## Calculated effective electron mass and band gap of crystals that contain cadmium

Using PBEsol as implemented in GPAW 26.7.0, we computed the effective electron mass and band gap of 16 crystals that contain cadmium. The table below summarizes these values. The calculations start from structures that had already been relaxed with PBE.

```
crystal               electron mass (mₑ)  band gap (eV)
ZnCd3Se4 (P3m1)                    0.050            0.4
MgZnCd8Se10 (Pm)                   0.058            0.5
ZnCd2TeSeS (Pmn2_1)                0.060            0.4
ZnCd2TeSeS (Pmm2)                  0.060            0.4
Zn3CdTe2Se2 (Cmm2)                 0.061            0.6
Zn3CdTe4 (P3m1)                    0.065            0.7
Cd2SeS (Pmn2_1)                    0.067            0.5
MgZn2CdTe2Se2 (Cmm2)               0.091            0.8
Zn2Cd2SeS3 (Pm)                    0.109            0.7
Mg2ZnCdTe4 (P1)                    0.110            1.2
CdZnS2 (P3m1)                      0.130            1.1
Mg3CdTe2Se2 (Cmm2)                 0.152            1.4
LiCdAsO4 (I-4)                     0.458            2.5
Cd2B2O5 (P-1)                      0.458            2.3
CdPbF4 (P4/mmm)                    0.482            2.8
ZrCdB2O6 (R-3)                     0.646            3.7
```

Among these crystals, ZrCdB2O6 has the largest effective electron mass at 0.646 mₑ, while ZnCd3Se4 has the smallest at 0.050 mₑ. There is a broad tendency for the effective electron mass to be larger in crystals whose band gap is larger. An exception is MgZnCd8Se10: its band gap is larger than that of ZnCd2TeSeS (Pmn2_1) (0.5 eV against 0.4 eV), yet its effective electron mass is smaller (0.058 mₑ against 0.060 mₑ).